**The defect formation energy, outward shift of the neighbours and maximum shift of a host atom of point defects in crystals that contain nitrogen from calculation**

Below are the defect formation energy, outward shift of the neighbours and maximum shift of a host atom of 8 point defects in crystals that contain nitrogen, all calculated with PET-OMAD-S using UPET.

| crystal | crystal structure | defect | defect formation energy (eV) | mean outward shift of neighbours (Å) | max. shift of a host atom (Å) |
|---|---|---|---|---|---|
| TaN | P-62m | Ta vacancy (6-fold site), cell of 35 atoms | 3.716 | 0.067 | 0.12 |
| Zr2TiN3 | I4/mmm | Zr vacancy, cell of 29 atoms | 3.670 | 0.070 | 0.13 |
| ZrNbN2 | P-6m2 | Zr vacancy, cell of 35 atoms | 2.884 | 0.054 | 0.07 |
| Al3Ga3PN5 | P3m1 | P-on-N antisite (site 1 of 5), cell of 36 atoms | 2.628 | 0.324 | 0.61 |
| Al3InAsN3 | P3m1 | As-on-Al antisite (next to 1 N), +3% biaxial strain in the (0001) plane, cell of 32 atoms | 0.521 | 1.223 | 1.22 |
| Ga6As3P2N | Cm | P-on-As antisite (site 1 of 3), cell of 36 atoms | -0.260 | -0.067 | 0.07 |
| AlGaAsN | R3m | Al-on-Ga antisite, cell of 28 atoms | -0.624 | -0.018 | 0.04 |
| TiN | I4/mmm | N vacancy, +3% biaxial strain in the (001) plane, cell of 31 atoms | -1.063 | 0.095 | 0.12 |

Where the outward shift of the neighbours is larger, the maximum shift of a host atom is mostly larger too. The Al-on-Ga antisite in AlGaAsN does not follow this: its outward shift of the neighbours is larger than that of the P-on-As antisite in Ga6As3P2N (-0.018 Å against -0.067 Å), yet its maximum shift of a host atom is smaller (0.04 Å against 0.07 Å). All defects here are neutral. Their energies refer to atoms exchanged with the pure elements.